## Calculated Young's modulus and lattice parameter b of crystals of space group C222 that contain oxygen

For 7 crystals of space group C222 that contain oxygen, the Young's modulus and lattice parameter b were calculated with PBE using the unnamed code and are given below.

```
crystal    Young's modulus (GPa)  b (Å)
ZrHfSi2O8                    179   9.90
ZrHfGe2O8                    152  10.28
Ti3SnO8                      132  10.08
TiSn3O8                      132  10.37
Zr3GeO8                      126  10.51
Zr3TiO8                      117  10.53
Zr3HfO8                      116  10.73
```

The Young's modulus and the lattice parameter b tend to run in opposite directions: a higher Young's modulus usually comes with a smaller lattice parameter b. ZrHfGe2O8 does not follow this tendency: its Young's modulus is higher than that of Ti3SnO8 (152 GPa compared with 132 GPa), yet its lattice parameter b is larger (10.28 Å compared with 10.08 Å). Crystals that contain hafnium, 3 in this table, reach a mean Young's modulus of 149 GPa. The remaining crystals have a mean of 127 GPa.